The table holds the ionisation energy and electron affinity of 9 sheets that contain selenium. All values are my own calculations with PBE, run in GPAW. The crystal structures were relaxed beforehand with rev-vdW-DF2, not with the method used here.

| crystal | form | ionisation energy (eV) | electron affinity (eV) |
|---|---|---|---|
| ZrSn2Se6 | single layer | 5.71 | 5.50 |
| GaSe | 2 layers | 5.50 | 4.02 |
| ZrSe2 | 2 layers | 5.49 | 5.25 |
| PtSnSe3S | 2 layers | 5.49 | 4.99 |
| PtSnP2Se6 | 2 layers | 5.15 | 4.33 |
| WSe2 | turned 180°, Se over Se | 5.00 | 3.50 |
| MnGeP2Se6 | 2 layers | 4.94 | 4.37 |
| GeSe | 2 layers | 4.51 | 3.50 |
| SnSe | single layer | 4.28 | 3.34 |

The ionisation energy ranges from 4.28 eV for SnSe to 5.71 eV for ZrSn2Se6. Where the ionisation energy is higher, the electron affinity tends to be larger too, with some exceptions. Compare GaSe with MnGeP2Se6: the first has the higher ionisation energy (5.50 eV against 4.94 eV) and still the smaller electron affinity (4.02 eV against 4.37 eV). GaSe and PtSnSe3S are almost equal in ionisation energy, at 5.50 eV and 5.49 eV. Their electron affinities, 4.02 eV and 4.99 eV, are not.